## The density, mean nearest-neighbour distance, lattice parameter b and formation energy of crystals of space group Pm that contain chlorine

Calculations with PET-OMat-S in UPET 0.3.1 give the density, mean nearest-neighbour distance, lattice parameter b and formation energy of the 10 crystals of space group Pm that contain chlorine listed below.

```
crystal     density (g/cm³)  mean nearest-neighbour distance (Å)   b (Å)  formation energy (eV/atom)
Na2SbH2Cl             2.436                               2.2712  4.0272                     -0.5536
LaBrCl2               4.171                               2.9928  4.4146                     -2.4758
Na2PH2Cl              1.692                               2.1041  3.5880                     -0.6650
Na2H2NCl              1.924                               1.7891  2.9973                     -0.5843
Ce2Br3Cl3             4.449                               2.9757  4.3548                     -2.2373
LiCuBrCl              3.491                               2.3869  3.9943                     -1.1304
GeSnPb2Cl8            4.066                               2.6921  4.2810                     -1.2005
Li2SbH2Cl             2.509                               2.0459  4.0353                     -0.5861
Li2PH2Cl              1.535                               1.9160  3.4596                     -0.6944
Na2AsH2Cl             2.147                               2.1644  3.7653                     -0.6304
```

LaBrCl2 has the largest lattice parameter b in the table, 4.4146 Å, and Na2H2NCl has the smallest, at 2.9973 Å. In general, the lattice parameter b is larger where the density is higher, though not in every case. The tendency does not hold for Na2H2NCl and Na2PH2Cl. The density of Na2H2NCl is higher (1.924 g/cm³ against 1.692 g/cm³), but its lattice parameter b is smaller (2.9973 Å against 3.5880 Å).